Data brief on films with (100) faces: electron affinity, minimum direct gap and ionisation energy

I ran PBEsol calculations in CP2K 2026.2 on 12 films with (100) faces, and the table below collects their electron affinity, minimum direct gap and ionisation energy. I used structures that had already been relaxed with r2SCAN.

```
crystal         crystal structure    film  electron affinity (eV)  minimum direct gap (eV)  ionisation energy (eV)
MgBi2O6(100)             P4_2/mnm   9.7 Å                     7.3                    0.461                    7.76
In2O3(100)                   C2/m  11.6 Å                     5.8                    0.667                    6.47
Cs2PdI6(100)               I4/mmm  13.8 Å                     5.3                    0.546                    5.81
CaCu2O3(100)                 Pmmn   4.1 Å                     4.5                    0.345                    4.82
GaInAs2(100)               Pmn2_1  16.5 Å                     4.3                    0.593                    4.87
Au4IN(100)                  I-4m2   7.2 Å                     3.8                    1.111                    4.49
Sr2MgWO6(100)                I4/m   8.2 Å                     3.6                    1.881                    5.50
Ga2AsN(100)                Pmn2_1   3.6 Å                     3.4                    2.183                    5.41
Sr2ZrTiO6(100)               I4/m   8.4 Å                     3.3                    2.899                    6.17
BaCdAsF(100)               P4/nmm   6.6 Å                     2.8                    0.731                    3.51
Sr2TaGaO6(100)               I4/m   8.3 Å                     2.8                    3.037                    5.84
Li2MgZrO4(100)              I-4m2   8.4 Å                     1.6                    3.851                    5.47
```

Of all entries, Li2MgZrO4(100) shows the largest minimum direct gap, 3.851 eV. At the other end is CaCu2O3(100), with 0.345 eV. Where the minimum direct gap is larger, the electron affinity is usually smaller. I note an exception in Ga2AsN(100) and BaCdAsF(100). The minimum direct gap is 2.183 eV for Ga2AsN(100) and 0.731 eV for BaCdAsF(100), and the electron affinity is 3.4 eV and 2.8 eV, so the electron affinity of Ga2AsN(100) is larger. The crystals that contain strontium, 3 in number, average 2.606 eV in minimum direct gap, while the rest average 1.165 eV.